Table of defect formation energy, outward shift of the neighbours, gap between filled and empty levels and maximum shift of a host atom for point defects in crystals that contain phosphorus

The defect formation energy, outward shift of the neighbours, gap between filled and empty levels and maximum shift of a host atom given below were computed for 7 point defects in crystals that contain phosphorus at the r2SCAN level, with the unnamed plane-wave code used for all runs.

```
crystal      crystal structure                                                                         defect  defect formation energy (eV)  mean outward shift of neighbours (Å)  gap between filled and empty levels (eV)  max. shift of a host atom (Å)
AlGaSbP                     Cm  P-on-Sb antisite, −1.5% biaxial strain in the (10-10) plane, cell of 36 atoms                         -1.01                                 -0.20                                     0.690                          0.216
Al2AsP                     R3m                                             P-on-As antisite, cell of 64 atoms                         -0.25                                 -0.06                                     1.740                          0.058
Ga2In4As3P3                 Cm                              Ga-on-In antisite (site 4 of 4), cell of 36 atoms                         -0.24                                 -0.14                                     0.644                          0.150
Al2Ga4As3P3                 P1                     Ga-on-Al antisite (next to 1 As and 3 P), cell of 36 atoms                          0.42                                  0.00                                     1.712                          0.004
Ga6Sb2AsP3                  C2                               P-on-Ga antisite (site 2 of 3), cell of 48 atoms                          2.35                                  0.03                                     0.474                          0.264
Ga2In3As3P2                R3m                              P-on-Ga antisite (next to 4 As), cell of 30 atoms                          2.65                                  0.04                                     0.000                          0.090
Al2In2PN3                   Cm                                             Al-on-P antisite, cell of 32 atoms                          4.54                                  0.11                                     0.000                          0.221
```

Where a crystal has a higher defect formation energy than another, its gap between filled and empty levels is in most cases smaller. A counterexample is given by the P-on-As antisite in Al2AsP and the P-on-Sb antisite in AlGaSbP. Although the P-on-As antisite in Al2AsP has the higher defect formation energy (-0.25 eV against -1.01 eV), a larger gap between filled and empty levels is obtained for it (1.740 eV against 0.690 eV). The mean gap between filled and empty levels is 0.215 eV for the 3 crystals that contain indium and 1.154 eV for all others in the table. The defect energies refer to neutral defects, with atoms exchanged with the pure elements.